Electron affinity and ionisation energy of single layers

We report the electron affinity and ionisation energy of 11 single layers, calculated at the PBE+U level with VASP 6.6.1. The geometries used here come from earlier relaxations with PBEsol.

| crystal | electron affinity (eV) | ionisation energy (eV) |
|---|---|---|
| CuBrCl | 5.7 | 6.7 |
| FeBrCl | 4.0 | 6.5 |
| MoO3 | 6.6 | 8.5 |
| ZnCdI4 | 3.9 | 6.1 |
| MnCdCl4 | 3.6 | 7.3 |
| MoS3 | 5.5 | 6.1 |
| ZnCdCl4 | 3.5 | 7.8 |
| CoBrCl | 3.9 | 6.5 |
| ZnCdBr4 | 3.5 | 7.0 |
| Cr4S3Br4O | 5.5 | 6.5 |
| ZnCdF4 | 4.7 | 9.0 |

On average, the electron affinity is 3.8 eV for the 5 crystals that contain cadmium and 5.2 eV for the others. We find no clear connection between the ionisation energy and the electron affinity in this set.